The following table gives the substitution energy and density of states near the Fermi level of 12 aluminium-doped crystals. The values are results of PBEsol calculations carried out in GPAW 26.7.0.

\begin{tabular}{lrrrr}
\hline
crystal & crystal structure & defect & substitution energy (eV) & DOS within 0.4 eV of the Fermi level (states/eV per atom) \\
\hline
TiNiSi4 & R-3m & Al-doped, cell of 24 atoms & 0.35 & 0.312 \\
Pt2MoSi3 & Pmc2\_1 & Al-doped, cell of 24 atoms & -0.02 & 0.208 \\
TiTaSi2 & P-6m2 & Al-doped, cell of 36 atoms & 0.42 & 0.497 \\
ZrCo2Si2 & I4/mmm & Al-doped, cell of 25 atoms & 1.35 & 0.575 \\
Zr2InC & P6\_3/mmc & Al-doped, cell of 32 atoms & 0.35 & 0.335 \\
SnGeSiC & P6\_3mc & Al-doped, cell of 32 atoms & 0.68 & 0.112 \\
Fe3Si & Fm-3m & Al-doped, cell of 32 atoms & 0.65 & 0.867 \\
ZrTiSi2 & Pmc2\_1 & Al-doped, cell of 32 atoms & 1.03 & 0.385 \\
Pd2Si & P-62m & Al-doped, cell of 27 atoms & 0.18 & 0.256 \\
VO2 & P4\_2/mnm & Al-doped, cell of 24 atoms & -0.98 & 0.492 \\
Co3Sn2S2 & R-3m & Al-doped, cell of 28 atoms & -0.28 & 0.506 \\
TaGa3 & I4/mmm & Al-doped, cell of 36 atoms & 0.03 & 0.234 \\
\hline
\end{tabular}

The density of states near the Fermi level ranges from 0.112 states/eV per atom for Al-doped SnGeSiC to 0.867 states/eV per atom for Al-doped Fe3Si. Between substitution energy and density of states near the Fermi level the table reveals no consistent trend.

The defects are treated as neutral, and the pure elements serve as the reference for the atoms exchanged.